For 11 crystals of space group P1, the minimum direct gap, mean nearest-neighbour distance and effective electron mass were calculated with r2SCAN, using the unnamed code, and are listed below.

```
crystal       minimum direct gap (eV)  mean nearest-neighbour distance (Å)  electron mass (mₑ)
Si3GeO8                         5.840                                1.625               0.634
Mg4Se3S5                        0.763                                2.329               0.265
Si3GeSeN4O                      4.261                                1.765               0.710
SiGeSnO6                        3.833                                1.695               0.482
Si3CO8                          6.657                                1.514               0.577
Al2GaInSbAs3                    0.809                                2.499               0.080
TaNbS5                          0.702                                2.388               0.637
GeSnSeS3                        2.352                                2.279               0.384
Ag2H6SeSO10                     2.324                                1.348               0.563
Si3SnO8                         4.513                                1.642               0.853
LuYAl6O12                       4.827                                1.824               0.426
```

Si3CO8 shows the largest minimum direct gap in the table, 6.657 eV. The smallest minimum direct gap, 0.702 eV, belongs to TaNbS5. In most cases, a larger minimum direct gap goes with a smaller mean nearest-neighbour distance. Compared with Ag2H6SeSO10, LuYAl6O12 has a larger minimum direct gap (4.827 eV against 2.324 eV) but a mean nearest-neighbour distance that is larger (1.824 Å against 1.348 Å). This pair runs against the tendency. GeSnSeS3 and Ag2H6SeSO10 have nearly the same minimum direct gap (2.352 eV and 2.324 eV) but clearly different mean nearest-neighbour distances (2.279 Å and 1.348 Å). Averaged over the 7 crystals that contain oxygen, the minimum direct gap is 4.608 eV. For the remaining crystals it is 1.156 eV.